**Calculated electron affinity, ionisation energy and band gap of films with (11-20) faces**

Below are 12 films with (11-20) faces with their electron affinity, ionisation energy and band gap, as calculated using GPAW with PBE. Relaxation of the crystal structures had been carried out with PBEsol beforehand.

| crystal | crystal structure | film | electron affinity (eV) | ionisation energy (eV) | band gap (eV) |
|---|---|---|---|---|---|
| Zn2TeS(11-20) | P3m1 | 8.1 Å | 3.37 | 5.5 | 2.094 |
| CsRbSnF6(11-20) | P3m1 | 12.4 Å | 2.83 | 8.0 | 5.168 |
| CaSb2O6(11-20) | P-31m | 10.5 Å | 5.31 | 7.1 | 1.756 |
| In2CS(11-20) | R3m | 7.6 Å | 4.30 | 4.9 | 0.604 |
| Si2GeSn(11-20) | P3m1 | 4.0 Å, H-capped | 2.68 | 5.3 | 2.649 |
| ScAlO3(11-20) | R3c | 5.1 Å | 2.89 | 6.5 | 3.626 |
| GaAlP2(11-20) | R3m | 5.8 Å | 5.03 | 5.5 | 0.446 |
| Pb3SeS2(11-20) | P-3m1 | 8.4 Å | 3.38 | 4.6 | 1.227 |
| Ga2InSb2As(11-20) | P3m1 | 8.6 Å | 3.74 | 4.5 | 0.762 |
| Al2O3(11-20) | R-3c | 9.6 Å | 3.72 | 7.0 | 3.241 |
| ZnSiCS(11-20) | – | 8 Å, S at the surface | 4.01 | 4.8 | 0.787 |
| MgSnO3(11-20) | R-3 | 10.6 Å | 5.50 | 6.8 | 1.300 |

The largest electron affinity in the table belongs to MgSnO3(11-20) (5.50 eV), the smallest to Si2GeSn(11-20) (2.68 eV). As a general tendency, a larger band gap goes with a smaller electron affinity in this table. Against the tendency, CaSb2O6(11-20) shows a larger band gap than Ga2InSb2As(11-20) (1.756 eV vs. 0.762 eV), while its electron affinity is larger (5.31 eV vs. 3.74 eV).